Below are the density and volume per atom of 11 crystals that contain selenium, as calculated using PET-OMAD-S in UPET. Unlike the other columns, the mean atomic mass is fixed by the formula and not calculated.

| crystal | structure | density (g/cm³) | volume per atom (Å³) | mean atomic mass (u) |
|---|---|---|---|---|
| Na2Ag2SeS | P4mm | 5.1 | 20.162 | 62 |
| Sr2SeO | P4/mmm | 4.6 | 24.215 | 68 |
| LiMo6Se8 | R-3 | 6.9 | 19.600 | 81 |
| Sn3SeS2 | Immm | 5.6 | 24.500 | 83 |
| Cd3Se2S | P3m1 | 5.4 | 26.965 | 88 |
| KTaSe3 | cubic perovskite | 5.9 | 25.621 | 91 |
| Sn4TeSe3 | Pm-3m | 6.3 | 27.683 | 105 |
| Te3Se | Im-3m | 6.7 | 28.679 | 115 |
| Ga2Tl2Te3Se | Pma2 | 7.4 | 28.522 | 126 |
| Pb3SeS2 | P-3m1 | 8.0 | 26.605 | 127 |
| HgSe | zinc blende | 8.0 | 28.837 | 140 |

The data suggest that the mean atomic mass is generally higher for crystals with a larger volume per atom. This does not hold for every pair. Sn4TeSe3 has the larger volume per atom (27.683 Å³ against 26.605 Å³ for Pb3SeS2), yet its mean atomic mass is lower: 105 u against 127 u. For the 3 entries that contain tellurium, the mean volume per atom is 28.295 Å³. The remaining entries have a mean of 24.563 Å³.